**Formation energy and mean nearest-neighbour distance of crystals that contain tungsten from calculation**

The table lists the formation energy and mean nearest-neighbour distance of 9 crystals that contain tungsten, calculated with PET-OMat-S in UPET.

```
crystal,structure,formation energy (eV/atom),mean nearest-neighbour distance (Å)
W5Mo2,Fmmm,-0.005,2.7491
WMo,I4_1/amd,-0.007,2.7486
NbW7,P-4m2,0.108,2.6226
Ta3W3N4,P4mm,-0.657,2.1889
Cr2W2PN3,P3m1,-0.330,2.1435
TaVWC2,R3m,-0.412,2.1213
Al2W3MoN6,Cm,-0.545,2.0737
VWC,Pmn2_1,-0.335,2.0530
TaWC2,P3m1,0.226,2.0338
```

TaWC2 has the highest formation energy in the table, and Ta3W3N4 has the lowest formation energy. The formation energy and the mean nearest-neighbour distance show no clear relation in this set. Separating the 3 crystals that contain nitrogen from the rest gives a mean formation energy of -0.511 eV/atom for this group and -0.071 eV/atom for the remainder.